### Computed mean nearest-neighbour distance and minimum direct gap for crystals that contain aluminium

The values in the table below are the mean nearest-neighbour distance and minimum direct gap of 18 crystals that contain aluminium, calculated with SCAN using VASP.

```
crystal      structure  mean nearest-neighbour distance (Å)  minimum direct gap (eV)
AlInAsP            R3m                               2.4301                    1.656
ScAl6GaN8         C2/m                               2.0048                    3.409
GaAlSb2           P3m1                               2.6575                    0.251
LaLuAl2O6          R32                               1.9755                    5.486
LaLuAl2O6        P-3m1                               1.9348                    4.335
SrTiAl2O6        I-42m                               1.9547                    1.926
CaTiAl2O6       P4/mmm                               1.9436                    1.003
YAlO3             P3m1                               1.9524                    3.778
Sc3Al3Ga2N8         Pm                               1.9311                    3.272
InAlSb2            R3m                               2.7072                    0.580
YAl3O6              R3                               1.8997                    5.883
AlInAsP           P3m1                               2.4747                    1.235
AlInSbAs           R3m                               2.5545                    0.279
AlIn5P6          P-4m2                               2.5060                    1.326
InAlN2            R-3m                               2.1369                    2.850
LaAlO3            R-3c                               2.0210                    4.529
AlIn2N3          I-4m2                               2.0357                    0.828
Al2CdTe4        spinel                               2.8029                    1.243
```

Of all the crystals in the table, Al2CdTe4 has the largest mean nearest-neighbour distance, at 2.8029 Å, while YAl3O6 has the smallest, at 1.8997 Å. The mean nearest-neighbour distance and the minimum direct gap broadly run against each other here, so that a larger mean nearest-neighbour distance usually comes with a smaller minimum direct gap. InAlN2 and CaTiAl2O6 go against the trend. With a mean nearest-neighbour distance of 2.1369 Å, InAlN2 lies above CaTiAl2O6 at 1.9436 Å, while its minimum direct gap is larger, at 2.850 eV against 1.003 eV. A similar mean nearest-neighbour distance does not guarantee a similar minimum direct gap: LaLuAl2O6 (R32) and SrTiAl2O6 have mean nearest-neighbour distances of 1.9755 Å and 1.9547 Å but minimum direct gaps of 5.486 eV and 1.926 eV.